The Debye temperature, heat capacity at 300 K and band gap of crystals of three elements from calculations

This table gives calculated Debye temperature, heat capacity at 300 K and band gap for 7 crystals of three elements. All values come from r2SCAN calculations that we run in VASP 6.6.1.

| crystal | elastic Debye temperature (K) | isobaric heat capacity at 300 K (J/(K·mol of atoms)) | band gap (eV) |
|---|---|---|---|
| ScAlO3 (R3c) | 806.5 | 17.52 | 5.23 |
| NbGaO4 (P2/c) | 571.3 | 18.53 | 3.57 |
| Mg2TeSe (P-4m2) | 226.1 | 23.29 | 2.53 |
| AlGaRu2 (Heusler) | 487.3 | 23.70 | 0.00 |
| HfWSi (Pnma) | 390.2 | 22.80 | 0.00 |
| TiGaN2 (P4/mmm) | 740.5 | 20.11 | 0.00 |
| CoPtSi (half-Heusler) | 376.3 | 22.53 | 0.00 |

The heat capacity at 300 K and the Debye temperature mostly move in opposite directions: a higher heat capacity at 300 K usually comes with a lower Debye temperature. AlGaRu2 does not follow this trend. Its heat capacity at 300 K is higher than that of CoPtSi (23.70 J/(K·mol of atoms) against 22.53 J/(K·mol of atoms)), but its Debye temperature is higher (487.3 K against 376.3 K).